Listed below are 17 crystals that contain gallium together with their effective electron mass and band gap. Each value is the result of a PW91 calculation performed in SIESTA 5.4.2.

```
crystal,electron mass (mₑ),band gap (eV)
GaAl3N4 (P3m1),0.27,3.2
Al2GaSb2As (Pm),0.04,0.3
Ga2InN3 (Cm),0.07,0.5
Al3GaO6 (Cm),0.34,3.5
Al4Ga3As2P5 (R3m),0.39,1.0
Sc2Al3GaN6 (P3m1),0.50,1.1
ScGaAs2 (P3m1),0.10,0.7
Sr6AlGaN6 (P-6),0.19,0.6
CaGa2Se4 (I-4),0.25,2.3
AlGa2N3 (P3m1),0.19,2.2
Al2Ga2AsP3 (Cm),0.11,1.4
Ga2AsP (P-4m2),0.05,0.7
AlGaAg2Te4 (I-4),0.07,0.6
MgGa3InCdO8 (R3m),0.21,1.7
ScGaN2 (P3m1),0.25,2.2
ScAlGa2O6 (R3),0.36,3.3
Ga4SbAsP2 (I-4),0.04,0.5
```

As a rule, the crystals whose effective electron mass is larger are also those whose band gap is larger. The tendency is not without exceptions. The tendency does not hold for Sc2Al3GaN6 and CaGa2Se4: with 0.50 mₑ the effective electron mass of Sc2Al3GaN6 is larger than the 0.25 mₑ of CaGa2Se4, while the band gap of Sc2Al3GaN6, 1.1 eV, is smaller than that of CaGa2Se4, 2.3 eV. The mean effective electron mass is 0.30 mₑ for the 4 crystals that contain scandium and 0.17 mₑ for all other crystals in the table.